# Films that contain lead: calculated ionisation energy and band gap

For this numerical experiment the ionisation energy and band gap of 7 films that contain lead were calculated with r2SCAN+rVV10, using VASP 6.6.1, and the results are collected in the following table. The structures used here were not relaxed in the present calculations but had previously been relaxed with PBE.

```
crystal         crystal structure    film  ionisation energy (eV)  band gap (eV)
SnPbSeS(11-20)                R3m   8.5 Å                   4.727          1.241
PbTe(001)               rock salt   9.8 Å                   4.780          1.102
Si3Pb2C5(100)                  C2  15.0 Å                   4.170          1.052
Pb2SeS(11-20)                R-3m   8.6 Å                   4.919          1.522
SnPb4SeS4(100)               I4mm   8.5 Å                   4.792          1.402
Pb5TeS4(110)                 C2/m   8.2 Å                   4.832          1.387
LiPbIO(010)                  C2/m   4.1 Å                   5.510          3.463
```

The band gap and the ionisation energy broadly rise together: crystals whose band gap is larger usually also have a higher ionisation energy. One pair that departs from this trend is SnPbSeS(11-20) and PbTe(001). Although the band gap of SnPbSeS(11-20) is larger (1.241 eV compared with 1.102 eV), its ionisation energy of 4.727 eV is lower than the 4.780 eV found for PbTe(001). Of all the crystals listed, LiPbIO(010) shows the largest band gap (3.463 eV) and Si3Pb2C5(100) the smallest (1.052 eV).